# Table of calculated formation energy, mean nearest-neighbour distance and density for crystals that contain arsenic

The following table contains 16 crystals that contain arsenic. For each, the formation energy, mean nearest-neighbour distance and density were computed with LDA in CP2K 2026.2.

```
crystal,structure,formation energy (eV/atom),mean nearest-neighbour distance (Å),density (g/cm³)
ScB5As6,Amm2,0.4499,2.009,4.968
InB2As3,P-3m1,0.2579,2.112,5.972
FeAgAs,P4/nmm,-0.0085,2.393,9.161
GaIn4BAs6,Cm,-0.0547,2.408,5.707
In4Sb3As,R3m,-0.1156,2.728,5.798
AlB3As2N2,Imm2,-0.1268,1.750,3.388
AlGa2In2As5,R3m,-0.2867,2.468,5.252
InCuAsCl,I2_12_12_1,-0.2909,2.388,5.115
AlGaIn2AsP3,Cm,-0.3366,2.416,4.489
AlIn2AsN2,Cm,-0.3380,2.080,5.834
AlGa4As3P2,Cm,-0.3999,2.372,4.640
GaAlAs2,Pmn2_1,-0.4128,2.433,4.597
Al2Ga3As3P2,R3m,-0.4436,2.387,4.287
Al5InAs2P4,Cm,-0.5058,2.380,3.368
Al3As2N,P3m1,-0.5295,2.157,3.791
Ca6AsP2I3,C2/m,-1.6435,2.929,3.730
```

No crystal in the table exceeds the mean nearest-neighbour distance of Ca6AsP2I3, which is 2.929 Å, and none falls below that of AlB3As2N2, which is 1.750 Å. Sorting the crystals by formation energy does not bring out any consistent trend in the mean nearest-neighbour distance.